## A look at band gap and transverse speed of sound across crystals that contain gallium

This table lists band gap and transverse speed of sound for 6 crystals that contain gallium, all calculated with PBE in the unnamed plane-wave code.

\begin{tabular}{lrrr}
\hline
crystal & structure & band gap (eV) & transverse speed of sound (km/s) \\
\hline
GaAlSb2 & C2/m & 0.000 & 2.188 \\
LuGa3 & Cu3Au type & 0.000 & 2.099 \\
GaInS3 & R-3 & 0.247 & 2.354 \\
Ga6P5N & P31m & 0.568 & 3.587 \\
Sc4AlGaN6 & C2/m & 0.644 & 5.190 \\
AlGa3Co4 & Im-3m & 0.000 & 3.047 \\
\hline
\end{tabular}

In most cases, a crystal with a higher transverse speed of sound also has a larger band gap. One exception is AlGa3Co4 against GaInS3: AlGa3Co4 has the higher transverse speed of sound (3.047 km/s versus 2.354 km/s), but its band gap is smaller, 0.000 eV versus 0.247 eV.

As a rule, PBE underestimates band gaps relative to measured values.